Elemental crystals: calculated density of states near the Fermi level and Fermi velocity

The density of states near the Fermi level and Fermi velocity shown here for 9 elemental crystals were not measured but calculated, with PBEsol as implemented in FLEUR MaX-R8.1. The crystal structures had been relaxed beforehand with LDA.

| crystal | DOS within 0.2 eV of the Fermi level (states/eV per atom) | mean Fermi velocity (×10⁵ m/s) |
|---|---|---|
| Nb (hcp) | 1.3 | 5.13 |
| Fe (bcc) | 0.9 | 4.36 |
| Fe (fcc) | 1.6 | 3.87 |
| Nb (bcc) | 1.4 | 5.85 |
| Sm (hcp) | 7.7 | 0.69 |
| Fe (hcp) | 1.1 | 3.92 |
| Ta (hcp) | 1.2 | 5.12 |
| In (hcp) | 0.4 | 14.39 |
| Mo (bcc) | 0.6 | 8.21 |

On the whole, the Fermi velocity decreased as the density of states near the Fermi level increased, so that crystals with a higher density of states near the Fermi level mostly had a lower Fermi velocity. This did not hold for Nb (bcc) and Fe (bcc). The density of states near the Fermi level of Nb (bcc), 1.4 states/eV per atom, exceeded that of Fe (bcc), 0.9 states/eV per atom, but the Fermi velocity of Nb (bcc) was higher, at 5.85 ×10⁵ m/s against 4.36 ×10⁵ m/s.